For 16 crystals of space group P2/m, the density and mean nearest-neighbour distance were calculated with PBEsol, using GPAW 26.7.0, and are collected in the table. Unlike the other columns, the mean atomic mass follows from the formula alone.

| crystal | mean atomic mass (u) | density (g/cm³) | mean nearest-neighbour distance (Å) |
|---|---|---|---|
| NaLaMg4P4 | 38.30 | 2.91 | 2.6410 |
| KSc2AgS4 | 45.64 | 3.70 | 2.6298 |
| ZrNb2Mo3C6 | 53.08 | 8.17 | 2.1756 |
| Al6CoCu4Ir | 55.60 | 6.80 | 2.4797 |
| Ge6SeS5 | 56.25 | 4.82 | 2.6715 |
| MgAgHBr2 | 58.60 | 4.76 | 2.3846 |
| La4SeSO4 | 73.07 | 6.15 | 2.5237 |
| Cd3SeS2 | 80.05 | 6.50 | 2.7090 |
| Li3PtSn4 | 86.34 | 6.73 | 2.6775 |
| Cd8Se5S3 | 86.89 | 6.80 | 2.7487 |
| HfCrCuSe4 | 87.13 | 7.41 | 2.5358 |
| Sn4TeSeS2 | 93.19 | 5.98 | 2.9064 |
| KSc2AgTe4 | 93.41 | 5.50 | 2.9427 |
| NiAgAu2Sn4 | 129.42 | 10.32 | 2.6739 |
| AuBiTe4 | 152.72 | 8.47 | 2.8292 |
| SrHf5 | 163.34 | 11.19 | 3.0457 |

In general, the mean atomic mass is higher where the mean nearest-neighbour distance is larger. An exception is seen for NaLaMg4P4 and MgAgHBr2: NaLaMg4P4 has the larger mean nearest-neighbour distance of the two (2.6410 Å against 2.3846 Å), yet its mean atomic mass is lower (38.30 u against 58.60 u). The mean nearest-neighbour distance is largest for SrHf5 and smallest for ZrNb2Mo3C6, with values of 3.0457 Å and 2.1756 Å respectively.